A table of minimum direct gap and mean nearest-neighbour distance for films with (11-20) faces

The table below lists the minimum direct gap and mean nearest-neighbour distance of 14 films with (11-20) faces, all calculated with r2SCAN in VASP 6.6.1.

```
crystal,crystal structure,film,minimum direct gap (eV),mean nearest-neighbour distance (Å)
CaCd2P2(11-20),P-3m1,4.3 Å,1.448,2.63
GaP(11-20),wurtzite,7.7 Å,2.201,2.32
Al2SbAs(11-20),P3m1,8.4 Å,1.698,2.48
AlTlAsP(11-20),P3m1,10.3 Å,0.942,2.45
MgCdSeS(11-20),P3m1,10.4 Å,2.474,2.48
CaZn2P2(11-20),P-3m1,4.0 Å,2.073,2.44
MgTe(11-20),wurtzite,13.8 Å,3.281,2.76
Cd2TeSe(11-20),P3m1,8.9 Å,1.918,2.66
Al2GaAs3(11-20),P3m1,10.1 Å,1.422,2.44
Zn2BeS3(11-20),P3m1,7.3 Å,3.559,2.17
MgCdSe2(11-20),R3m,10.8 Å,2.340,2.56
ZnCdSe2(11-20),P3m1,6.2 Å,2.352,2.46
GeSn2Te2Se(11-20),P3m1,4.3 Å,1.351,2.76
AlInAs2(11-20),P3m1,8.3 Å,1.859,2.48
```

In this table, minimum direct gap and mean nearest-neighbour distance show no clear relation. Splitting the table helps: the 4 entries that contain aluminium average 1.480 eV in minimum direct gap, the remaining ones 2.300 eV. At the top stands Zn2BeS3(11-20), whose minimum direct gap of 3.559 eV is the largest in the table. At the other end lies AlTlAsP(11-20), at 0.942 eV.